# Results for sheets that contain sulfur: mean nearest-neighbour distance, layer spacing and minimum direct gap

This memo covers 13 sheets that contain sulfur. For each one the table gives mean nearest-neighbour distance, layer spacing and minimum direct gap, as calculated with PBE+D3(BJ) in VASP.

| crystal | form | mean nearest-neighbour distance (Å) | layer spacing (Å) | minimum direct gap (eV) |
|---|---|---|---|---|
| ZrHfSeS5 | 2 layers | 2.381 | 9.060 | 0.9 |
| BiSbS3 | turned 180°, S over Bi | 2.734 | 9.225 | 0.7 |
| Sb2TeSeS | turned 180°, Te over Sb | 2.855 | 9.669 | 0.5 |
| InSbTe2S | 3 layers | 2.851 | 9.394 | 0.6 |
| SnS2 | turned 180°, S over a deeper S | 2.583 | 5.856 | 1.7 |
| YInSe2S | 3 layers | 2.702 | 9.248 | 0.6 |
| GaInSeS | parallel, S over a hollow | 2.508 | 8.023 | 1.3 |
| PtS2 | 4 layers | 2.390 | 4.722 | 1.0 |
| ZrHf2Se3S3 | 3 layers | 2.579 | 5.956 | 0.6 |
| PtSnSeS3 | 2 layers | 2.446 | 5.406 | 1.1 |
| WS2 | turned 180°, S over S | 2.409 | 6.652 | 1.9 |
| HfPtS4 | 3 layers | 2.431 | 5.611 | 1.1 |
| As2S3 | 2 layers | 2.285 | 4.831 | 2.0 |

In most cases a larger mean nearest-neighbour distance goes along with a larger layer spacing. The trend breaks for SnS2 and ZrHfSeS5. With 2.583 Å against 2.381 Å, the mean nearest-neighbour distance of SnS2 is larger, while its layer spacing of 5.856 Å is smaller than the 9.060 Å of ZrHfSeS5.

Look at ZrHfSeS5 and PtS2: with mean nearest-neighbour distance at 2.381 Å and 2.390 Å they are close, yet the layer spacing is 9.060 Å for one and 4.722 Å for the other. For mean nearest-neighbour distance, the range runs from 2.285 Å for As2S3 up to 2.855 Å for Sb2TeSeS.